### Lattice parameter a and elastic constant C12 of crystals of space group Pn-3m

The table lists 8 crystals of space group Pn-3m with their lattice parameter a and elastic constant C12. All values were calculated with PBEsol in GPAW.

```
crystal	a (Å)	C12 (GPa)
Na2Se	6.2283	15
Ag2Se	5.5931	44
Au2Se	5.5313	63
Ag2S	5.3329	54
In2O	5.0124	50
Na2O	5.0099	32
Ag2O	4.7089	87
Cu2O	4.2487	126
```

Compare the elastic constant C12 with the lattice parameter a. In most cases the crystal whose elastic constant C12 is higher has the smaller lattice parameter a. Compare Au2Se and Na2O. Au2Se has the higher elastic constant C12, 63 GPa against 32 GPa. But its lattice parameter a, 5.5313 Å, is larger than the 5.0099 Å of Na2O. Take the averages. The 4 crystals that contain oxygen come to 74 GPa in elastic constant C12, and the rest to 44 GPa. The elastic constant C12 ranges from 15 GPa for Na2Se to 126 GPa for Cu2O.